For 13 crystals of space group P3m1 that contain carbon, the table gives the formation energy, lattice parameter a, elastic constant C13 and elastic constant C12 calculated with PET-OMat-S in UPET.

```
crystal     formation energy (eV/atom)   a (Å)  C13 (GPa)  C12 (GPa)
Cr3Al2WC2                        −0.16  2.9080     116.77       82.2
TaMo2CN2                         −0.55  2.9194     194.46      199.6
TiTa2WC2N2                       −0.59  2.9842     226.70      131.7
Ti2AlW2C3                        −0.43  3.0595     122.21      123.1
HfCrC                            −0.29  3.0788      79.85       75.2
TiNbC                            −0.57  3.0995      84.82       86.5
Ta3Mo3C4                         −0.31  3.1085     171.26      158.2
ZrTi2CN2                         −1.47  3.1233     154.53      141.8
NbSi3C4                          −0.04  3.1448      78.76      109.5
TiTa4NbC6                        −0.68  3.1571     199.31      172.4
Hf8Al2C3N3                       −1.19  3.2443     101.65       94.9
ZrSi2SnC2                         0.28  3.2490      50.72       89.5
SiGe2Sn3C2                        0.50  3.4679      10.41       49.2
```

Formation energy ranges from −1.47 eV/atom for ZrTi2CN2 to 0.50 eV/atom for SiGe2Sn3C2. Crystals with a higher formation energy mostly have a lower elastic constant C13. Against the tendency, TaMo2CN2 has a higher formation energy than Hf8Al2C3N3 (−0.55 eV/atom against −1.19 eV/atom) and still an elastic constant C13 that is higher, 194.46 GPa against 101.65 GPa. TiTa2WC2N2 and ZrTi2CN2 also run against the trend. With −0.59 eV/atom against −1.47 eV/atom, TiTa2WC2N2 has the higher formation energy, but its elastic constant C13 of 226.70 GPa is higher than the 154.53 GPa found for ZrTi2CN2.